**Table of mean nearest-neighbour distance, ionisation energy, surface energy and band gap for films with (110) faces**

Listed here are the mean nearest-neighbour distance, ionisation energy, surface energy and band gap of 10 films with (110) faces. Each value was computed with AM05 in SIESTA 5.4.2.

| crystal | crystal structure | film | mean nearest-neighbour distance (Å) | ionisation energy (eV) | surface energy (J/m²) | band gap (eV) |
|---|---|---|---|---|---|---|
| HfO2(110) | I4_1/amd | 4.2 Å | 1.9520 | 5.112 | 1.93 | 3.015 |
| InN(110) | zinc blende | 8.9 Å | 2.1372 | 5.159 | 1.36 | 0.563 |
| BaO(110) | rock salt | 5.9 Å | 2.6639 | 1.703 | 1.13 | 0.985 |
| YSc2N3(110) | I4/mmm | 4.6 Å | 2.1564 | 2.626 | 1.12 | 0.259 |
| ZrNF(110) | half-Heusler | 7.3 Å | 2.0871 | 5.100 | 0.77 | 3.207 |
| MgF2(110) | rutile | 13.1 Å | 1.9829 | 8.572 | 0.67 | 5.761 |
| GaAs(110) | zinc blende | 10.0 Å | 2.4587 | 4.801 | 0.65 | 0.858 |
| ZnSnSb2(110) | I-42d | 4.4 Å | 2.6869 | 4.702 | 0.44 | 0.584 |
| NaBr(110) | rock salt | 10.5 Å | 2.9296 | 5.658 | 0.27 | 3.841 |
| ZnCl2(110) | I-42d | 8.3 Å | 2.2335 | 7.528 | 0.25 | 3.873 |

MgF2(110) has the largest band gap in the table, 5.761 eV. YSc2N3(110) has the smallest band gap, 0.259 eV. The band gap and the ionisation energy tend to go together. A larger band gap usually comes with a higher ionisation energy. Not every pair fits. For BaO(110) the band gap is 0.985 eV, for InN(110) it is 0.563 eV, so BaO(110) has the larger band gap. Its ionisation energy, 1.703 eV, is still lower than that of InN(110), 5.159 eV.